Here are 9 point defects in crystals that contain selenium with their maximum shift of a host atom and defect formation energy. The values come from r2SCAN+D3(BJ) calculations run in VASP 6.6.1.

| crystal | crystal structure | defect | max. shift of a host atom (Å) | defect formation energy (eV) |
|---|---|---|---|---|
| W2SeS3 | P3m1 | S-on-W antisite (next to 6 S), cell of 24 atoms | 0.14 | 6.660 |
| Ta2Mo2Se7S | P3m1 | Mo vacancy (site 1 of 2), cell of 35 atoms | 0.11 | 5.734 |
| W3MoSe7S | P3m1 | W vacancy (site 1 of 3), cell of 35 atoms | 0.04 | 5.122 |
| HfSnSeS3 | P3m1 | S vacancy (site 2 of 3), cell of 23 atoms | 0.07 | 4.614 |
| Hf4TiSe10 | P-3m1 | Se vacancy (site 5 of 5), cell of 44 atoms | 0.32 | 4.107 |
| Hf3SeS5 | P3m1 | Se vacancy, cell of 35 atoms | 0.05 | 4.074 |
| Mo2SeS3 | P-3m1 | S vacancy (site 1 of 3), cell of 35 atoms | 0.09 | 3.401 |
| TiMoTe2Se2 | P3m1 | Te-on-Se antisite (next to 3 Mo), cell of 24 atoms | 0.05 | 0.516 |
| TiSnSe2S2 | P3m1 | Cu interstitial, cell of 25 atoms | 0.20 | −0.106 |

- Within this table, knowing the maximum shift of a host atom doesn't help much in guessing the defect formation energy.
- 3 of the crystals contain titanium. Their defect formation energy averages 1.506 eV, while the others come to 4.934 eV.
- The defect formation energy runs from −0.106 eV for the Cu interstitial in TiSnSe2S2 up to 6.660 eV for the S-on-W antisite in W2SeS3.

These are neutral defects, and the energies assume atoms are taken from or returned to the pure elements.